The data set covers 9 crystals that contain vanadium. Their birefringence, entropy at 298 K and Young's modulus are computed values, from PBEsol calculations run in VASP.

```
crystal        structure  birefringence, extraordinary less ordinary index  entropy at 298 K (J/(K·mol of atoms))  Young's modulus (GPa)
LuYV2O8            I-4m2                                             0.203                                  19.84                 140.85
VCoSi       half-Heusler                                             0.000                                  19.82                 285.92
YVO4            I4_1/amd                                             0.210                                  19.25                 135.53
Nb3VFe4Sb4         P-43m                                             0.000                                  27.62                 204.71
LaVO4           I4_1/amd                                             0.231                                  21.26                  95.05
Lu2VPO8            I-4m2                                             0.169                                  18.63                 162.90
LuVO4           I4_1/amd                                             0.196                                  20.39                 146.35
LaLuV2O8           I-4m2                                             0.210                                  21.15                 116.73
VFeSb       half-Heusler                                             0.000                                  27.04                 171.84
```

In most cases, the entries with a higher birefringence are those with a lower Young's modulus. Splitting the table, the 6 crystals that contain oxygen average 0.203 in birefringence, and the remainder 0.000.